## Comparing crystals of space group Pm-3m by band gaps

For 10 crystals of space group Pm-3m we calculated the band gaps with WC in ABINIT, and the results are in the table below. We relaxed the structures with PBEsol first and then ran the calculations on them. The mean atomic mass column is taken from the formula rather than from the calculations.

| crystal | mean atomic mass (u) | band gap (eV) |
|---|---|---|
| Te | 127.60 | 0.000 |
| Li3TaTe4 | 89.02 | 0.000 |
| Li3SbTe4 | 81.62 | 0.000 |
| Sr3SbN | 79.73 | 0.191 |
| Se | 78.97 | 0.000 |
| LaB6 | 29.11 | 0.000 |
| Mg3SbH3 | 28.24 | 1.394 |
| Mg3AsH3 | 21.55 | 1.903 |
| Mg3PH3 | 15.27 | 2.246 |
| Mg3H3N | 12.85 | 3.153 |

On the whole, the band gap and the mean atomic mass move in opposite directions: a larger band gap tends to come with a lower mean atomic mass. Sr3SbN and LaB6 do not follow this. The band gap of Sr3SbN is larger (0.191 eV versus 0.000 eV), but its mean atomic mass of 79.73 u is higher than the 29.11 u of LaB6. The band gap decreases steadily as we step down the group: Mg3PH3 2.246 eV, Mg3AsH3 1.903 eV, Mg3SbH3 1.394 eV.